Films with (100) faces that contain oxygen compared by band gap, density of states near the Fermi level, work function and surface energy

For 6 films with (100) faces that contain oxygen, the table gives the band gap, density of states near the Fermi level, work function and surface energy as calculated with PBEsol in VASP 6.6.1.

\begin{tabular}{lrrrrrr}
\hline
crystal & crystal structure & film & band gap (eV) & DOS within 0.2 eV of the Fermi level (states/eV per atom) & work function (eV) & surface energy (J/m²) \\
\hline
TiWO4(100) & I-4m2 & 5.8 Å & 0.0 & 0.464 & 4.19 & 1.5 \\
RuO2(100) & rutile & 11.2 Å & 0.0 & 0.590 & 5.69 & 1.7 \\
MoO2(100) & rutile & 11.5 Å & 0.0 & 0.917 & 4.38 & 1.4 \\
IrRuO4(100) & P-42\_1m & 8.9 Å & 0.0 & 0.816 & 5.85 & 2.0 \\
TiNbO4(100) & I-4m2 & 3.9 Å & 0.0 & 0.387 & 3.99 & 0.6 \\
VRuO4(100) & Cmmm & 9.8 Å & 0.0 & 0.541 & 5.28 & 1.1 \\
\hline
\end{tabular}

The work function and the surface energy mostly go up together in this table. VRuO4(100) and TiWO4(100) break the tendency. The work function is larger for VRuO4(100) (5.28 eV, against 4.19 eV), while the surface energy is lower for VRuO4(100) (1.1 J/m², against 1.5 J/m²). On average, the surface energy is 1.6 J/m² for the 3 crystals that contain ruthenium and 1.2 J/m² for the others. The surface energy is highest for IrRuO4(100) and lowest for TiNbO4(100): 2.0 J/m² against 0.6 J/m².